Table of density of states near the Fermi level and Fermi velocity for crystals of four elements

Here are 15 crystals of four elements. The columns show density of states near the Fermi level and Fermi velocity. These are calculated values. The method is PBE, and the program is ABINIT. The structures came from an earlier relaxation. That relaxation used PBEsol. The mean atomic mass is known from the formula alone. The calculations do not produce it.

\begin{tabular}{lrrrr}
\hline
crystal & structure & mean atomic mass (u) & DOS within 0.2 eV of the Fermi level (states/eV per atom) & mean Fermi velocity (×10⁵ m/s) \\
\hline
TiAlCoPt & Pmmm & 82 & 0.880 & 2.66 \\
TiTaCN & P3m1 & 64 & 0.735 & 2.59 \\
TiNbCN & P3m1 & 42 & 0.726 & 2.45 \\
TiMoSeS & P3m1 & 64 & 0.700 & 3.79 \\
MgZrGaRu & F-43m & 72 & 0.608 & 4.45 \\
TiTaSiGe & Pmm2 & 82 & 0.556 & 4.96 \\
MgZrRuSn & F-43m & 84 & 0.450 & 3.39 \\
InBSbAs & P3m1 & 81 & 0.406 & 7.52 \\
GaBSbAs & P3m1 & 69 & 0.376 & 8.86 \\
HfMoCN & R3m & 75 & 0.372 & 5.31 \\
AlGaSbN & P3m1 & 58 & 0.367 & 6.08 \\
ZrNbCN & P4/mmm & 53 & 0.358 & 7.88 \\
TaNbCN & R3m & 75 & 0.295 & 7.87 \\
HfTiCN & R3m & 63 & 0.295 & 6.63 \\
AlBSbN & Pmm2 & 43 & 0.271 & 6.72 \\
\hline
\end{tabular}

Compare the Fermi velocity with the density of states near the Fermi level. Crystals with a higher Fermi velocity mostly have a lower density of states near the Fermi level. This is a tendency, not a rule. GaBSbAs and HfTiCN break this trend. GaBSbAs has the higher Fermi velocity of the two, 8.86 ×10⁵ m/s against 6.63 ×10⁵ m/s. Yet its density of states near the Fermi level is higher: 0.376 states/eV per atom against 0.295 states/eV per atom. The mean Fermi velocity is 7.70 ×10⁵ m/s for the 3 crystals that contain boron. It is 4.84 ×10⁵ m/s for the remaining ones. Calculations like these leave one question open. Can each crystal actually be made? They do not say, and some crystals here are only predicted.